This table covers 18 crystals that contain oxygen. Its columns give the band gaps, computed with HSE06 using VASP 6.6.1. The structures were relaxed beforehand. That was done with r2SCAN. The mean atomic mass is not a calculated result. It follows directly from the formula.

| crystal | structure | mean atomic mass (u) | band gap (eV) |
|---|---|---|---|
| Cd4HgO5 | I4/m | 73.02 | 0.00 |
| In2CuSnO6 | P-6m2 | 50.79 | 0.00 |
| Sc2FeRuO6 | C2/m | 34.28 | 0.00 |
| ZnPdO2 | R-3m | 50.95 | 0.00 |
| Ag2PdO2 | Immm | 70.83 | 1.13 |
| Ca6Si2SO | C2/m | 34.47 | 1.17 |
| TaVO5 | P2/m | 44.56 | 2.10 |
| ZrTiSn2O6 | P4/mmm | 47.25 | 2.50 |
| Rb2O | antifluorite | 62.31 | 2.69 |
| ScPO4 | Cmmm | 23.32 | 3.04 |
| TaNbO5 | Immm | 50.55 | 3.20 |
| NaPCO | R3m | 20.49 | 3.45 |
| GeO2 | Pbcn | 34.88 | 3.94 |
| ZnGeO3 | R-3 | 37.20 | 4.42 |
| BaZr2PbO6 | Pmm2 | 62.30 | 4.88 |
| Zr3HfO8 | Cmmm | 48.35 | 5.02 |
| HfO2 | fluorite | 70.16 | 5.46 |
| KScSiO4 | P6_3 | 25.16 | 5.87 |

Take In2CuSnO6 and TaNbO5. The mean atomic mass barely differs, 50.79 u versus 50.55 u. The band gap does differ, 0.00 eV versus 3.20 eV. Does the band gap follow the mean atomic mass? In this table, not in any clear way.